I ran PET-OMat-S calculations in UPET 0.3.1 on 13 point defects in crystals that contain titanium to get their outward shift of the neighbours, maximum shift of a host atom and defect formation energy. The table gives the results.

```
crystal     crystal structure                                                                   defect  mean outward shift of neighbours (Å)  max. shift of a host atom (Å)  defect formation energy (eV)
Ti3NbSi4                 Pmmm                        Si-on-Ti antisite (site 2 of 3), cell of 32 atoms                                 0.037                          0.291                           1.5
ZrHfTi2Si8               C222  Zr-on-Si antisite (next to 2 Hf, 5 Si, 2 Ti and 1 Zr), cell of 36 atoms                                 0.076                          0.206                           0.8
TiSi                     Cmmm    Ti vacancy, +0.8% biaxial strain in the (010) plane, cell of 31 atoms                                -0.071                          0.180                           0.4
TiVSi4                   P2/c                                             Ti vacancy, cell of 23 atoms                                -0.050                          0.137                           3.7
TiPt8                  I4/mmm             Ti-on-Pt antisite (next to 11 Pt and 1 Ti), cell of 27 atoms                                -0.035                          0.099                           1.6
HfTiN2                  P-6m2                                             Hf vacancy, cell of 35 atoms                                 0.094                          0.095                           3.3
Ti2TaNbRu4             P4/mmm                                             Nb vacancy, cell of 31 atoms                                -0.013                          0.084                           1.0
Ti2CoNiSi2             Pmn2_1                        Ni-on-Ti antisite (site 2 of 2), cell of 24 atoms                                -0.022                          0.081                           1.6
TiMoN2                  P-6m2                                      Ti-on-Mo antisite, cell of 36 atoms                                 0.004                          0.030                          -2.5
TiTaWN3                  P3m1                                       W-on-Ti antisite, cell of 24 atoms                                -0.019                          0.029                           2.6
Ti2AlCu                P4/mmm                                      Cu-on-Al antisite, cell of 32 atoms                                -0.012                          0.025                           0.8
Ti3CN2                  P-3m1                                        C-on-N antisite, cell of 24 atoms                                -0.011                          0.017                           1.7
TiW2CN2                 P-6m2                                        C-on-N antisite, cell of 24 atoms                                -0.004                          0.012                           1.4
```

In this set the defect formation energy is lowest for the Ti-on-Mo antisite in TiMoN2 (-2.5 eV) and highest for the Ti vacancy in TiVSi4 (3.7 eV). I see no clear relation between the defect formation energy and the outward shift of the neighbours in this table.

All defects here are neutral. Their energies refer to exchanging atoms with the pure elements.